## Table of longitudinal speed of sound, Young's modulus and Poisson's ratio for crystals that contain selenium

The table lists the longitudinal speed of sound, Young's modulus and Poisson's ratio of 13 crystals that contain selenium, calculated with LDA in VASP.

```
crystal           longitudinal speed of sound (km/s)  Young's modulus (GPa)  Poisson's ratio
InTlSe2 (I4/mcm)                               2.760                   43.6             0.29
Ag2Se (Cmce)                                   3.377                   35.0             0.43
Cd3HgSe4 (P-43m)                               3.499                   43.0             0.38
Pb2SeS (R-3m)                                  3.615                   86.2             0.27
K4SeS (P4/mmm)                                 3.956                   25.9             0.30
SnSe (rock salt)                               4.019                   81.9             0.27
Ba2SeS (P4/mmm)                                4.071                   65.2             0.27
Mg2HgSeS2 (Cm)                                 4.239                   45.9             0.37
Sn2SeS (R-3m)                                  4.306                   87.8             0.27
Ca2TeSe (P4/mmm)                               4.583                   77.7             0.24
Li2SeO3 (Cc)                                   5.235                   75.8             0.29
Mg2SeS (R3m)                                   5.302                   46.5             0.36
TeSeO6 (R-3)                                   6.821                  271.5             0.14
```

The Young's modulus is highest for TeSeO6 and lowest for K4SeS, at 271.5 GPa and 25.9 GPa. Crystals with a higher Young's modulus mostly have a lower Poisson's ratio. Against this tendency, Sn2SeS has a higher Young's modulus than Ca2TeSe (87.8 GPa against 77.7 GPa) and yet a higher Poisson's ratio (0.27 against 0.24).